Table of defect formation energy and maximum shift of a host atom for point defects in crystals that contain silicon

We calculated the defect formation energy and maximum shift of a host atom of 20 point defects in crystals that contain silicon with MACE-MPA-0 in MACE. The table reports the results.

```
crystal    crystal structure                                                                                     defect  defect formation energy (eV)  max. shift of a host atom (Å)
Si3GeO8                  P-4                                                 Si vacancy (site 2 of 2), cell of 23 atoms                         16.16                            0.2
Si3N4                 P6_3/m                                                           N interstitial, cell of 29 atoms                          6.92                            0.6
Si3Ge3N8                 P-6                                          Si-on-N antisite (next to 3 Si), cell of 28 atoms                          6.50                            0.4
SiGe5N8                 R-3m                                                 Ge vacancy (4-fold site), cell of 27 atoms                          6.06                            0.1
SrSiO3      cubic perovskite                                                                O vacancy, cell of 39 atoms                          5.95                            0.1
Hf3Si3N8                  R3                                                               Si vacancy, cell of 27 atoms                          5.90                            0.7
MoSi3C4                   Cm                                                 Si vacancy (site 3 of 6), cell of 31 atoms                          4.85                            0.3
Si5GeN8                 R-3m                                        N vacancy (next to 1 Ge and 3 Si), cell of 27 atoms                          4.11                            0.5
CeCo2Si2              I4/mmm                                                        Co-on-Ce antisite, cell of 25 atoms                          3.84                            0.1
Si2GeO6                   C2                                                        Ge-on-Si antisite, cell of 36 atoms                          3.59                            0.2
In2SiGeO7                 Cm                                                  O vacancy (site 2 of 5), cell of 32 atoms                          3.59                            0.6
Si7Ge2C3                  Cm                                                 Si vacancy (site 7 of 7), cell of 35 atoms                          2.66                            0.3
Si2Ge                   P3m1                                                 Ge vacancy (site 1 of 4), cell of 47 atoms                          2.63                            0.2
Si5Ge3                  P3m1                                                 Si vacancy (site 3 of 5), cell of 31 atoms                          2.31                            0.2
SiGe7                  P-43m                                                Ge vacancy (next to 4 Ge), cell of 63 atoms                          1.88                            0.3
Lu2Si2O7                C2/m                                                           O interstitial, cell of 34 atoms                          1.48                            0.4
BaSi2                   Pnma                                                 Si vacancy (site 3 of 3), cell of 23 atoms                          0.27                            0.2
ZnCo3Si5                P3m1                                                        Co-on-Zn antisite, cell of 36 atoms                          0.02                            0.1
SiGe4C                  P3m1                                                                C vacancy, cell of 23 atoms                         −0.94                            1.2
GeSiC2                  P3m1  Si-on-Ge antisite (site 1 of 2), −1% biaxial strain in the (0001) plane, cell of 32 atoms                         −1.48                            0.1
```

Among these crystals, the Si vacancy in Si3GeO8 reaches the highest defect formation energy. The crystal with the lowest defect formation energy is the Si-on-Ge antisite in GeSiC2. The defect formation energy does not follow the maximum shift of a host atom in any evident way. The defects are neutral. Their energies refer to atoms exchanged with the pure elements.